Calculated effective hole mass and band gap for crystals that contain scandium

We ran TPSS calculations in VASP on 11 crystals that contain scandium, and the table shows the resulting effective hole mass and band gap. The geometries were taken from an earlier relaxation with PBE.

| crystal | hole mass (mₑ) | band gap (eV) |
|---|---|---|
| YScAl2N4 (Cmmm) | 0.272 | 0.852 |
| ScAlGa2N4 (P4mm) | 0.322 | 0.945 |
| Sc2InN3 (P-3m1) | 0.408 | 1.080 |
| ScAlN2 (R-3m) | 0.472 | 0.804 |
| ScTaPb2S6 (C2/m) | 0.491 | 0.683 |
| ScNb2AlPb4O12 (Amm2) | 0.512 | 2.368 |
| ScAl3O6 (P-3m1) | 0.798 | 4.201 |
| ScAl2InN4 (Aem2) | 1.218 | 2.195 |
| Sc2ZrHfO7 (Cmc2_1) | 1.492 | 3.121 |
| ScAl2GaO6 (R3) | 1.671 | 4.542 |
| ScGaIn2O6 (R3) | 2.048 | 2.333 |

Crystals with a larger effective hole mass mostly have a larger band gap as well, although the trend is not strict. The tendency does not hold for ScTaPb2S6 and ScAlGa2N4. Although the effective hole mass of ScTaPb2S6 is larger (0.491 mₑ against 0.322 mₑ), its band gap is smaller than that of ScAlGa2N4 (0.683 eV against 0.945 eV). The effective hole mass ranges from 0.272 mₑ for YScAl2N4 up to 2.048 mₑ for ScGaIn2O6. For the 5 crystals that contain oxygen, the effective hole mass averages 1.304 mₑ, whereas the other crystals come to 0.530 mₑ on average.

Whether all of these crystals can be made is not something these calculations can answer, and some of them exist only on paper.